# Computed formation energy, density, mean nearest-neighbour distance and band gap for crystals of space group Cm

For 9 crystals of space group Cm, the formation energy, density, mean nearest-neighbour distance and band gap were obtained from vdW-DF-C09 calculations in SIESTA 5.4.2 and are collected in the following table.

<table>
<tr><th>crystal</th><th>formation energy (eV/atom)</th><th>density (g/cm³)</th><th>mean nearest-neighbour distance (Å)</th><th>band gap (eV)</th></tr>
<tr><td>Ni3Sn3Sb</td><td>-0.182</td><td>8.644</td><td>2.58</td><td>0.00</td></tr>
<tr><td>WMoTe2S2</td><td>-0.552</td><td>7.922</td><td>2.53</td><td>0.42</td></tr>
<tr><td>Sb4Te5Se</td><td>-0.115</td><td>6.373</td><td>2.89</td><td>0.00</td></tr>
<tr><td>ZrHf2TeSeS4</td><td>-1.596</td><td>6.051</td><td>2.58</td><td>0.31</td></tr>
<tr><td>Si2GeSn5</td><td>0.098</td><td>5.001</td><td>2.65</td><td>0.00</td></tr>
<tr><td>K4AgAuSbAs</td><td>-0.464</td><td>4.576</td><td>2.99</td><td>1.15</td></tr>
<tr><td>AlGa3As2P2</td><td>-0.385</td><td>4.225</td><td>2.40</td><td>1.17</td></tr>
<tr><td>YAl3PN3</td><td>-1.392</td><td>3.564</td><td>1.99</td><td>1.23</td></tr>
<tr><td>Mg2SeS</td><td>-1.427</td><td>2.670</td><td>2.51</td><td>2.84</td></tr>
</table>

A larger band gap is generally accompanied by a lower formation energy, although the trend is not strict. Contrary to this tendency, AlGa3As2P2 has a larger band gap than ZrHf2TeSeS4 (1.17 eV against 0.31 eV), while its formation energy is higher (-0.385 eV/atom against -1.596 eV/atom). The highest formation energy in the table is found for Si2GeSn5 (0.098 eV/atom), and the lowest for ZrHf2TeSeS4 (-1.596 eV/atom). Averaged over the 3 crystals that contain sulfur, the formation energy is -1.192 eV/atom. For the rest of the table, the average is -0.407 eV/atom.